The values of maximum shift of a host atom, gap between filled and empty levels and outward shift of the neighbours shown here for 15 point defects in crystals that contain tin come from PBE calculations carried out in VASP.

```
crystal,crystal structure,defect,max. shift of a host atom (Å),gap between filled and empty levels (eV),mean outward shift of neighbours (Å)
Ge5SnN8,F-43m,"Ge-on-N antisite (next to 3 Ge and 1 Sn), cell of 28 atoms",0.591,0.00,0.25
Zn2SnO4,spinel,"Sn vacancy, cell of 27 atoms",0.247,0.00,0.24
Ge3SnSe3S,R3m,"Sn vacancy, cell of 31 atoms",0.584,0.00,0.01
Ba3Hf2SnO9,P-3m1,"Sn-on-Hf antisite, cell of 30 atoms",0.026,2.63,0.00
HfSnO4,Cmmm,"Hf-on-Sn antisite, +1.6% biaxial strain in the (100) plane, cell of 24 atoms",0.010,2.22,-0.01
SiGeSnN4,Cm,"Ge-on-Sn antisite, cell of 28 atoms",0.113,1.08,-0.09
SnS2,–,"S-on-Sn antisite, sheet, cell of 36 atoms",0.119,1.49,-0.11
Si2Sn,Imm2,"Si vacancy (next to 2 Si and 2 Sn), cell of 29 atoms",0.361,0.00,-0.13
SnSiO4,Cmmm,"Si-on-Sn antisite, cell of 24 atoms",0.241,1.72,-0.17
Si7Sn,P-43m,"Si-on-Sn antisite, cell of 32 atoms",0.171,0.37,-0.17
Si5Ge6Sn,Pm,"Ge vacancy (site 1 of 6), cell of 23 atoms",0.418,0.00,-0.17
Si5SnC6,P3m1,"C-on-Si antisite (site 4 of 5), cell of 36 atoms",0.260,0.61,-0.22
SnSeS,Imma,"Sn vacancy (next to 4 S and 2 Se), cell of 23 atoms",0.840,0.45,-0.22
SiSn,Imm2,"Si vacancy, cell of 31 atoms",0.360,0.00,-0.28
SiGe5Sn2,P3m1,"Ge vacancy (site 5 of 5), −2.4% biaxial strain in the (0001) plane, cell of 31 atoms",1.938,0.00,-0.54
```

The maximum shift of a host atom and the gap between filled and empty levels run roughly against each other in this table, in that a larger maximum shift of a host atom usually comes with a smaller gap between filled and empty levels. This does not hold for the Sn vacancy in SnSeS and the Sn vacancy in Zn2SnO4. The maximum shift of a host atom of the Sn vacancy in SnSeS is larger (0.840 Å against 0.247 Å), but its gap between filled and empty levels of 0.45 eV is larger than the 0.00 eV of the Sn vacancy in Zn2SnO4.